### Log entry: elastic constant C12, mean nearest-neighbour distance, density and elastic constant C44 of crystals of space group P3m1

Table of elastic constant C12, mean nearest-neighbour distance, density and elastic constant C44 for 12 crystals of space group P3m1. The calculations were done in MACE with MACE-MPA-0.

```
crystal	C12 (GPa)	mean nearest-neighbour distance (Å)	density (g/cm³)	C44 (GPa)
CuAgPtIr	156.5	2.71	15.413	40.65
Al2GaPt2	104.0	2.53	10.465	62.53
AlCoAg	89.1	2.54	7.477	34.52
LaLuY2O6	142.0	2.31	6.862	73.15
CdHg2Se3	30.3	2.71	6.731	11.16
TiNbVN3	161.8	2.09	6.702	179.54
TiCrC	95.2	2.02	5.529	69.63
In3SbAs2	34.0	2.71	5.348	15.71
Ti3Al2MoN2	89.3	2.26	5.092	120.89
Zn4TeSe2S	41.1	2.47	4.953	18.93
Al2Ga4As5P	57.8	2.46	4.412	29.47
Mg4Te2SeS	35.8	2.63	3.240	12.77
```

On the whole, crystals with a higher elastic constant C12 also have a higher elastic constant C44, though not every pair follows this. Not every pair follows it. For CuAgPtIr the elastic constant C12 is 156.5 GPa and for Ti3Al2MoN2 it is 89.3 GPa, but the elastic constant C44 of CuAgPtIr (40.65 GPa) is lower than that of Ti3Al2MoN2 (120.89 GPa). Of all crystals in the table, TiNbVN3 has the highest elastic constant C44 (179.54 GPa) and CdHg2Se3 the lowest elastic constant C44 (11.16 GPa).